Notes on net spin moments per atom of crystals of space group P-4m2

I ran r2SCAN calculations in VASP for 13 crystals of space group P-4m2 and collected their net spin moments per atom in the table below. Before these calculations I had relaxed all crystal structures with PBE+U. The mean atomic mass column comes straight from the formula, not from the calculations.

```
crystal,net moment per atom (μB),mean atomic mass (u)
MnCoF4,0.000,31.6
CdNi11O16,0.072,36.2
ZnCo11O16,0.107,34.6
Cs3KV2F12,0.111,42.6
RbK3V2F12,0.111,29.6
Li4TiV3O10,0.166,21.6
Rb3KCr2F12,0.223,34.9
RbK3Mn2F12,0.333,30.0
Rb3KMn2F12,0.333,35.2
MnCr8Co3O16,0.357,32.3
V5Zn3Fe4O16,1.031,33.2
Zn3Fe8CoO16,1.319,34.2
VZn3Fe8O16,1.322,33.9
```

VZn3Fe8O16 has the largest net spin moment per atom in the table, 1.322 μB, and MnCoF4 has the smallest net spin moment per atom, 0.000 μB. In this set, knowing the net spin moment per atom of a crystal tells me little about its mean atomic mass. Taking only the 3 crystals that contain iron, I get a mean net spin moment per atom of 1.224 μB, against 0.181 μB for all other entries.